### Crystals that contain iron: calculated Fermi velocity and maximum atomic spin moment

The Fermi velocity and maximum atomic spin moment given below for 10 crystals that contain iron were obtained from PW91 calculations performed with FLEUR. The crystal structures had previously been relaxed with PBEsol. Unlike the other columns, the mean atomic mass is obtained from the formula alone and not from the calculations.

```
crystal,structure,mean atomic mass (u),mean Fermi velocity (×10⁵ m/s),max. spin moment of an atom (μB)
FePt,R-3m,125.46,4.554,2.860
Fe2NiPt,Pmmm,91.37,4.217,2.712
Fe3Sn,Fm-3m,71.56,3.322,2.590
Fe3Co,P4/mmm,56.62,3.116,2.562
Fe2Ni,I4/mmm,56.79,3.631,2.432
Fe2NiCu,R-3m,58.48,3.324,2.400
FeCu,R-3m,59.70,3.698,2.297
Fe2NiRu,P4/mmm,67.86,2.312,2.266
AlFe2Co,P4/mmm,49.40,2.478,1.972
FeNiB2,Amm2,34.04,3.177,1.002
```

The mean atomic mass and the maximum atomic spin moment are positively correlated in this set, in that a higher mean atomic mass usually goes together with a larger maximum atomic spin moment. The trend does not hold for Fe2NiRu and Fe3Co. The mean atomic mass is higher for Fe2NiRu (67.86 u) than for Fe3Co (56.62 u), but the maximum atomic spin moment of Fe2NiRu, 2.266 μB, is smaller than the 2.562 μB of Fe3Co. The values of maximum atomic spin moment span the interval between 1.002 μB, for FeNiB2, and 2.860 μB, for FePt.